The table below lists the Poisson's ratio, transverse speed of sound, shear modulus and volume per atom of 14 crystals of space group C222_1, calculated with PET-OMat-S in UPET 0.3.1.

```
crystal     Poisson's ratio  transverse speed of sound (km/s)  shear modulus (GPa)  volume per atom (Å³)
Fe3CoB4              0.2774                               4.4                  134                  7.94
In3AsP2              0.2673                               2.5                   29                 27.47
RbLaSi4              0.3106                               2.5                   24                 23.88
ZnCdHgSe3            0.3276                               1.7                   18                 27.97
Ga2AgAsSeS           0.3078                               2.2                   24                 23.98
AlIn2B2Sb5           0.2857                               2.3                   27                 27.20
SnSiO4               0.0307                               2.3                   17                 17.36
TiVW2N2              0.3384                               2.6                   77                 11.89
SnPb3C2              0.3083                               1.7                   24                 25.28
NaLiGa2Se4           0.3299                               1.7                   11                 26.99
Al3SbAsP             0.2653                               3.2                   36                 24.63
Si3GeC2              0.1990                               5.4                  109                 13.51
YGaSb2               0.2695                               2.2                   31                 25.87
NaLiIn2Se4           0.3595                               1.4                    8                 30.78
```

At the two ends of the range in shear modulus are NaLiIn2Se4, with 8 GPa, and Fe3CoB4, with 134 GPa. A higher transverse speed of sound mostly goes together with a higher shear modulus in this table. One departure from the trend concerns RbLaSi4 and YGaSb2. With a transverse speed of sound of 2.5 km/s, RbLaSi4 lies above YGaSb2 at 2.2 km/s, but its shear modulus, 24 GPa, is lower than that of YGaSb2, 31 GPa. Among the crystals in the table, 4 contain selenium. Their mean shear modulus is 15 GPa, while that of the rest is 51 GPa.